### Calculated densities of states near the Fermi level for crystals that contain indium

This table holds calculated values of the densities of states near the Fermi level for 17 crystals that contain indium. The calculations were done in FLEUR at the LDA level. We take the crystal structures as relaxed earlier with r2SCAN. The mean atomic mass follows from the formula and does not depend on the calculations.

| crystal | mean atomic mass (u) | DOS within 0.2 eV of the Fermi level (states/eV per atom) |
|---|---|---|
| Ti2InN (P6_3/mmc) | 56.14 | 0.57 |
| InNiAuSn (P3m1) | 122.30 | 0.51 |
| AlInAu6 (P4/mmm) | 165.45 | 0.33 |
| Zr2InN (P6_3/mmc) | 77.82 | 0.41 |
| ScInP2 (P4/mmm) | 55.43 | 0.36 |
| InCu5Sn2 (Pmm2) | 83.75 | 0.30 |
| In4Au3Sn2 (P3m1) | 143.07 | 0.36 |
| LiInAuSn (F-43m) | 109.36 | 0.47 |
| InNiCu2 (P4/mmm) | 75.15 | 0.48 |
| InAuPd2 (P4/mmm) | 131.16 | 0.18 |
| InCuAu2Sn4 (P2/m) | 130.89 | 0.42 |
| GaInSbP (P3m1) | 84.32 | 0.17 |
| AlInIr6 (P4/mmm) | 161.89 | 1.04 |
| AlInPt6 (P4/mmm) | 164.04 | 0.73 |
| In4Au3Sn2 (P-3m1) | 143.07 | 0.36 |
| In3Ni2Au (Cmmm) | 109.80 | 0.51 |
| InAuPd2Sn (P3m1) | 128.67 | 0.42 |

Knowing the mean atomic mass of a crystal here tells us little about its density of states near the Fermi level. The density of states near the Fermi level ranges from 0.17 states/eV per atom for GaInSbP up to 1.04 states/eV per atom for AlInIr6.